We calculate the mean nearest-neighbour distance and band gap of 18 crystals with the zinc-blende structure. We use PBE+D3(BJ) and run the calculations in VASP. The table below shows the results. The mean atomic mass is not a calculated result. It follows from the formula alone.

```
crystal  mean atomic mass (u)  mean nearest-neighbour distance (Å)  band gap (eV)
HgS                     116.3                                2.566            0.0
BiTe                    168.3                                3.086            0.0
CdS                      72.2                                2.539            1.1
GeC                      42.3                                1.980            1.6
GaSe                     74.3                                2.642            0.0
MgS                      28.2                                2.435            3.6
SnC                      65.4                                2.192            0.7
InN                      64.4                                2.172            0.0
BiI                     167.9                                3.219            0.0
SiC                      20.0                                1.883            1.4
LuS                     103.5                                2.557            0.0
MgO                      20.2                                1.977            3.6
ZnS                      48.7                                2.329            2.2
BeO                      12.5                                1.645            6.9
CuBr                     71.7                                2.437            0.5
HgO                     108.3                                2.281            0.0
ZrCl                     63.3                                2.477            0.0
LuTe                    151.3                                2.877            0.0
```

The mean atomic mass and the mean nearest-neighbour distance tend to rise together. A higher mean atomic mass usually goes with a larger mean nearest-neighbour distance. An exception is InN against MgS. Its mean atomic mass is higher (64.4 u against 28.2 u), yet its mean nearest-neighbour distance is smaller (2.172 Å against 2.435 Å). The series SiC 1.883 Å, GeC 1.980 Å, SnC 2.192 Å changes one element down a group. The mean nearest-neighbour distance grows at every step.

Expect the band gaps from PBE+D3(BJ) to be smaller than measured ones, as they usually are.